Table of transverse speed of sound, longitudinal speed of sound and shear modulus for crystals that contain titanium

The transverse speed of sound, longitudinal speed of sound and shear modulus of 6 crystals that contain titanium were obtained from MACE-MPA-0 calculations run in MACE, and the results are tabulated here.

```
crystal       structure  transverse speed of sound (km/s)  longitudinal speed of sound (km/s)  shear modulus (GPa)
TiGeO4             Cmmm                             4.720                               8.211                111.4
Ti5NiSi2B          Amm2                             4.268                               7.428                 88.6
Ti3InO6              R3                             3.235                               6.723                 54.5
Ti3V5Cr16         P-43m                             3.197                               6.477                 67.2
TiIrAs     half-Heusler                             2.081                               5.059                 42.7
ScTiPt2            Amm2                             1.798                               4.122                 37.6
```

The transverse speed of sound ranged from 1.798 km/s for ScTiPt2 to 4.720 km/s for TiGeO4. The order of the crystals by longitudinal speed of sound matched their order by transverse speed of sound without exception.